Mean nearest-neighbour distance and density of states near the Fermi level in crystals of space group P6_3/mmc that contain germanium

Calculations with LDA in the unnamed code provide the mean nearest-neighbour distance and density of states near the Fermi level of the 10 crystals of space group P6_3/mmc that contain germanium compiled below. Mean atomic masses were determined from the formulas and are not computed results.

```
crystal  mean nearest-neighbour distance (Å)  mean atomic mass (u)  DOS within 0.2 eV of the Fermi level (states/eV per atom)
MnCoGe                                 2.354                    62                                                        0.8
MnNiGe                                 2.371                    62                                                        0.6
Cr3Ge                                  2.434                    57                                                        0.9
Mn3Ge                                  2.448                    59                                                        1.5
MnRuGe                                 2.454                    76                                                        0.6
MnPtGe                                 2.524                   108                                                        0.7
Ru3Ge                                  2.608                    94                                                        1.4
Os3Ge                                  2.625                   161                                                        1.1
Mo3Ge                                  2.683                    90                                                        0.7
BaGe                                   3.163                   105                                                        2.5
```

The smallest mean nearest-neighbour distance in the table is that of MnCoGe (2.354 Å), and the largest mean nearest-neighbour distance is that of BaGe (3.163 Å). Across the table, mean atomic mass and mean nearest-neighbour distance tend to increase together: crystals with a higher mean atomic mass mostly have a larger mean nearest-neighbour distance.

The tendency does not hold for MnPtGe relative to Mo3Ge: with 108 u against 90 u, MnPtGe has the higher mean atomic mass, but its mean nearest-neighbour distance of 2.524 Å is smaller than that of Mo3Ge, 2.683 Å. Likewise, MnCoGe has a higher mean atomic mass than Cr3Ge (62 u and 57 u, respectively), while the mean nearest-neighbour distance of MnCoGe (2.354 Å) is smaller than that of Cr3Ge (2.434 Å).